## Maximum shift of a host atom and defect formation energy across hydrogen interstitials

The maximum shift of a host atom and defect formation energy of 9 hydrogen interstitials were calculated with PET-MAD-S 1.6 in UPET 0.3.1 and are gathered in the table that follows.

\begin{tabular}{lrrrr}
\hline
crystal & crystal structure & defect & max. shift of a host atom (Å) & defect formation energy (eV) \\
\hline
MgAgSb & I-4m2 & H interstitial, +1.2\% biaxial strain in the (001) plane, cell of 25 atoms & 0.435 & 1.3 \\
Pt2Si3 & P6\_3/mmc & H interstitial, cell of 31 atoms & 0.414 & 1.1 \\
Si2GeC & P3m1 & H interstitial, cell of 33 atoms & 0.393 & 1.1 \\
Sr2Al7In & C222 & H interstitial, cell of 31 atoms & 0.199 & 0.5 \\
HfO2 & Pca2\_1 & H interstitial, cell of 25 atoms & 0.118 & 1.3 \\
Ge2SiN4 & Cc & H interstitial, cell of 29 atoms & 0.098 & 0.3 \\
Ni2B & I4/mcm & H interstitial, cell of 25 atoms & 0.044 & 0.5 \\
HfTiN2 & P-6m2 & H interstitial, cell of 37 atoms & 0.029 & 0.9 \\
Ti5Ge3 & P6\_3/mcm & H interstitial, cell of 33 atoms & 0.011 & -0.6 \\
\hline
\end{tabular}

The 3 crystals that contain germanium have a mean defect formation energy of 0.3 eV, while the remaining ones average 0.9 eV. Crystals with a larger maximum shift of a host atom tend to have a higher defect formation energy as well, though the trend is not strict. Among the crystals that break the pattern are the H interstitial in Pt2Si3 and the H interstitial in HfO2, where a larger maximum shift of a host atom for the H interstitial in Pt2Si3 (0.414 Å against 0.118 Å) goes with a lower defect formation energy (1.1 eV against 1.3 eV). These are neutral defects, and each energy refers to exchanging atoms with the pure elements.